Using VASP with r2SCAN, we computed the band gap on the k-point mesh and net spin moment per atom outside the frozen 4f shells of 13 crystals of four elements, and the table reports the results. The geometries were taken from a preceding relaxation with PBE+U. Gaps under 0.1 eV are given as zero. The mean atomic mass is given for reference and follows from the formula, not from the calculations.

| crystal | gap on the k-point mesh (eV) | mean atomic mass (u) | net moment per atom, without frozen 4f (μB) |
|---|---|---|---|
| Sm2VSbO7 (Imma) | 0.00 | 53 | 0.00 |
| PrMn4Fe3O12 (Im-3) | 0.00 | 36 | 1.32 |
| Sm2MnSbO7 (Imma) | 0.00 | 54 | 0.36 |
| BaErNi2O5 (P4/mmm) | 0.00 | 56 | 0.33 |
| ErMn3Ni4O12 (Im-3) | 0.00 | 38 | 0.80 |
| CaTmMn2O6 (Pmc2_1) | 0.00 | 41 | 0.70 |
| Sr2NdMn3O9 (C2/c) | 0.00 | 42 | 0.67 |
| Sm2VFeO6 (P2_1/c) | 0.18 | 50 | 0.30 |
| Ho2Mn3Sb3O14 (C2/m) | 0.51 | 49 | 0.64 |
| BaDyFe2O5 (Pmma) | 0.53 | 55 | 0.00 |
| LiTbMn6O8 (R3) | 0.56 | 39 | 0.00 |
| Dy2CrSbO7 (Imma) | 1.70 | 56 | 0.27 |
| La3SmFe4O12 (Pm) | 1.79 | 49 | 0.00 |

Averaged over the 7 crystals that contain manganese, the net spin moment per atom outside the frozen 4f shells is 0.64 μB. For the remaining crystals, the average is 0.15 μB. The band gap on the k-point mesh and the net spin moment per atom outside the frozen 4f shells broadly move in opposite directions: a larger band gap on the k-point mesh usually goes with a smaller net spin moment per atom outside the frozen 4f shells. Ho2Mn3Sb3O14 runs against this trend. Its band gap on the k-point mesh is larger than that of Sm2VSbO7 (0.51 eV against 0.00 eV), yet its net spin moment per atom outside the frozen 4f shells is larger (0.64 μB against 0.00 μB).

Whether each of these crystals can actually be made is not shown by such calculations. Some of them are known only on paper.